Listed below are 9 point defects in crystals that contain manganese with their gap between filled and empty levels and maximum atomic spin moment, all calculated with LDA using SIESTA 5.4.2. Before these calculations, the structures were relaxed with PBE.

```
crystal	crystal structure	defect	gap between filled and empty levels (eV)	max. spin moment of an atom (μB)
Mg3MnTe4	P-4m2	Mn vacancy, cell of 31 atoms	0.000	4.4
Ti2MnNiO6	R3	Mn-on-Ni antisite, cell of 40 atoms	0.191	4.1
MnBi2Te4	–	Ge-doped, sheet, cell of 28 atoms	0.790	4.3
MnZnS2	Cm	Mg-doped, cell of 32 atoms	1.057	4.3
Sc2MnSe4	I4_1/amd	Zn-doped, cell of 28 atoms	0.254	4.3
MnS	R-3m	Fe-doped, cell of 28 atoms	0.000	4.1
Mn2TeSe	Cm	Se vacancy, cell of 31 atoms	0.587	4.4
Mg4MnO5	R-3m	O vacancy (site 3 of 3), cell of 39 atoms	0.000	4.4
MnSe	R-3m	Se vacancy, cell of 27 atoms	0.567	4.2
```

In this set, the gap between filled and empty levels does not follow the maximum atomic spin moment in any clear way.